# Computed band gap, width of the top valence band and volume per atom for crystals of three elements

I computed the band gap, width of the top valence band and volume per atom for 12 crystals of three elements with r2SCAN, using the unnamed code, and collect the results in the following table.

```
crystal                     band gap (eV)  top valence band width (eV)  volume per atom (Å³)
Sr3BiN (Pm-3m)                       0.60                          1.7                 28.51
TlCdBr3 (cubic perovskite)           1.52                          0.7                 32.60
CsOH (Cmc2_1)                        4.53                          0.5                 18.55
Tl3VSe4 (I-43m)                      1.82                          0.6                 29.96
CdGeAs2 (chalcopyrite)               0.10                          1.2                 25.26
CaHBr (P4/nmm)                       4.63                          1.0                 20.18
Na2PdH4 (I4/mmm)                     2.53                          0.7                 12.94
NaHF2 (R-3m)                         7.82                          0.3                 11.62
CuInS2 (chalcopyrite)                0.36                          0.8                 21.21
K2TiF6 (P-3m1)                       5.48                          0.2                 14.40
CdSiP2 (chalcopyrite)                1.60                          0.9                 21.24
CsGeI3 (R3m)                         1.16                          1.7                 44.67
```

- In most cases, the crystal with the larger width of the top valence band has the smaller band gap.
- Not every pair follows this. For CaHBr the width of the top valence band is 1.0 eV and for TlCdBr3 it is 0.7 eV, so CaHBr has the larger width of the top valence band, yet the band gap of CaHBr, 4.63 eV, is larger than that of TlCdBr3, 1.52 eV.
- Likewise, CsGeI3 has a larger width of the top valence band than CuInS2 (1.7 eV against 0.8 eV), but I find its band gap to be larger: 1.16 eV against 0.36 eV.